### Computed distance to the site's neighbours, density of states near the Fermi level and substitution energy for point defects in crystals that contain molybdenum

Calculations with r2SCAN in the unnamed plane-wave code were carried out for 16 point defects in crystals that contain molybdenum. The resulting distance to the site's neighbours, density of states near the Fermi level and substitution energy are summarized in the table.

| crystal | crystal structure | defect | mean distance to neighbours (Å) | DOS within 0.4 eV of the Fermi level (states/eV per atom) | substitution energy (eV) |
|---|---|---|---|---|---|
| MoSi5C6 | Cm | N-doped, cell of 36 atoms | 1.9166 | 0.179 | −2.0 |
| Mo3B | Cmcm | O-doped, cell of 24 atoms | 2.4918 | 0.619 | −0.4 |
| TiTa4Mo5 | P4/mmm | Hf-doped, cell of 40 atoms | 2.8050 | 0.932 | 0.2 |
| Mo3Sn | Pm-3n | In-doped, cell of 32 atoms | 2.8466 | 0.550 | 0.2 |
| TiMoN2 | C2/m | W-doped, cell of 32 atoms | 2.1302 | 0.357 | 0.4 |
| NbMo2CN2 | P3m1 | F-doped, cell of 24 atoms | 2.3162 | 0.406 | 0.4 |
| ZrMo2 | I4_1/amd | Ti-doped, −0.8% biaxial strain in the (001) plane, cell of 24 atoms | 3.1447 | 0.586 | 0.4 |
| TaMoN | P4/nmm | V-doped, cell of 24 atoms | 2.1869 | 0.295 | 0.4 |
| WMoSi2C4 | P3m1 | Al-doped, cell of 32 atoms | 1.9973 | 0.384 | 0.6 |
| PtMo3 | Pm-3n | Ni-doped, cell of 32 atoms | 2.7216 | 0.973 | 0.6 |
| NbWMo | P3m1 | Zr-doped, cell of 27 atoms | 2.8127 | 0.515 | 0.6 |
| ReMoTe2S2 | Imm2 | As-doped, cell of 24 atoms | 2.4796 | 0.443 | 1.5 |
| Ti4Mo4C5 | Cm | Mg-doped, cell of 26 atoms | 2.2766 | 0.500 | 1.8 |
| MoP2 | Cmc2_1 | Pt-doped, cell of 36 atoms | 2.5603 | 0.215 | 2.2 |
| MoP | WC type | In-doped, cell of 36 atoms | 2.6013 | 0.373 | 4.2 |
| WMoN2 | P3m1 | Cl-doped, cell of 32 atoms | 2.3410 | 0.416 | 4.6 |

The density of states near the Fermi level is highest for Ni-doped PtMo3 (0.973 states/eV per atom) and lowest for N-doped MoSi5C6 (0.179 states/eV per atom). Crystals with a higher density of states near the Fermi level tend to have a larger distance to the site's neighbours as well. The tendency does not hold for Mg-doped Ti4Mo4C5 and Pt-doped MoP2. With a density of states near the Fermi level of 0.500 states/eV per atom, Mg-doped Ti4Mo4C5 exceeds Pt-doped MoP2 (0.215 states/eV per atom), but its distance to the site's neighbours, 2.2766 Å, is smaller than that of Pt-doped MoP2, 2.5603 Å.